This table covers 9 crystals with the zinc-blende structure. Listed are density, volume per atom and minimum direct gap, calculated at the WC level with ABINIT 10.8.3. Mean atomic mass comes directly from the chemical formula, not from the calculations.

| crystal | density (g/cm³) | volume per atom (Å³) | minimum direct gap (eV) | mean atomic mass (u) |
|---|---|---|---|---|
| SiC | 3.23 | 10.3 | 4.503 | 20 |
| AlP | 2.35 | 20.5 | 3.099 | 29 |
| BeSe | 4.32 | 16.9 | 4.253 | 44 |
| ZnS | 4.21 | 19.2 | 2.046 | 49 |
| SiGe | 3.93 | 21.3 | 1.569 | 50 |
| AlAs | 3.70 | 22.9 | 1.858 | 51 |
| SnC | 6.79 | 16.0 | 0.702 | 65 |
| SiSn | 4.52 | 27.0 | 0.570 | 73 |
| ZnTe | 5.73 | 28.0 | 1.216 | 96 |

The largest volume per atom in the table belongs to ZnTe at 28.0 Å³, the smallest to SiC at 10.3 Å³. Crystals with a larger volume per atom mostly have a higher mean atomic mass as well. AlP and SnC do not fit this pattern. Volume per atom is larger for AlP (20.5 Å³ against 16.0 Å³), while its mean atomic mass is lower (29 u against 65 u).